### Computed maximum atomic spin moment and maximum gap near the Fermi level for point defects in crystals that contain potassium

For 8 point defects in crystals that contain potassium we calculated the maximum atomic spin moment and maximum gap near the Fermi level with HSEsol, using the unnamed code. The results are collected in the table below. The structures were not relaxed in this step but had already been optimised with r2SCAN.

| crystal | crystal structure | defect | max. spin moment of an atom (μB) | max. gap near the Fermi level (eV) |
|---|---|---|---|---|
| K2MgZnF6 | Fm-3m | 25% Tl | 0.2 | 3.4 |
| KNaSe | half-Heusler | P-doped, cell of 24 atoms | 0.7 | 1.6 |
| K2CO3 | C2/c | 25% B | 0.2 | 3.9 |
| Rb3KH2F2 | I4/mmm | F vacancy, cell of 31 atoms | 0.0 | 2.6 |
| KCrO2 | C2/m | H interstitial, cell of 33 atoms | 2.7 | 2.8 |
| K2WO4 | C2/m | K vacancy (site 2 of 2), cell of 27 atoms | 0.3 | 5.7 |
| KNiF3 | cubic perovskite | Ni vacancy, cell of 39 atoms | 1.7 | 2.7 |
| K3NaSe2O8 | P-3m1 | Nb-doped, cell of 42 atoms | 0.6 | 5.1 |

Of the crystals considered, the H interstitial in KCrO2 has the largest maximum atomic spin moment, at 2.7 μB, whereas the F vacancy in Rb3KH2F2, at 0.0 μB, has the smallest. The data show no consistent trend linking the maximum gap near the Fermi level to the maximum atomic spin moment.